Mean nearest-neighbour distance and density of crystals that contain zinc

Below are SevenNet-0 values of mean nearest-neighbour distance and density for 15 crystals that contain zinc, obtained with SevenNet. The mean atomic mass requires no calculation beyond the formula.

```
crystal    structure  mean nearest-neighbour distance (Å)  mean atomic mass (u)  density (g/cm³)
ZnCu2GeS4      I-42m                               2.3002                  49.2            4.283
MgZn7O8         P3m1                               2.0007                  38.1            5.111
MgZn3S4        Pm-3m                               2.5723                  43.6            4.252
Zn5CdO6         P3m1                               2.0143                  44.6            5.651
Y4ZnN4O        P-43m                               2.0615                  49.3            5.552
MgTi2ZnO6         R3                               1.9186                  28.1            4.402
ZnCdO2          R-3m                               2.2443                  52.4            7.317
Zn2CdO3         Imm2                               2.0377                  48.5            5.842
Zn5PbS6         P3m1                               2.3940                  60.5            4.558
NaYZn6P5        I4mm                               2.5441                  50.7            4.380
BaZnSbF       P4/nmm                               2.7306                  85.9            5.814
Zn3TeS2        I-4m2                               2.4340                  64.6            4.638
Mg5ZnO6         C2/m                               2.1227                  23.6            4.024
ZnPt3S4O2       Amm2                               2.1922                  81.1            8.396
ScZnAlO4         R3m                               1.9478                  28.8            4.285
```

Extremes of mean nearest-neighbour distance: BaZnSbF at 2.7306 Å and MgTi2ZnO6 at 1.9186 Å. Crystals with a higher mean atomic mass mostly have a larger mean nearest-neighbour distance as well. The trend does not hold for ZnPt3S4O2 and MgZn3S4: with a higher mean atomic mass (81.1 u against 43.6 u), ZnPt3S4O2 has a smaller mean nearest-neighbour distance (2.1922 Å against 2.5723 Å).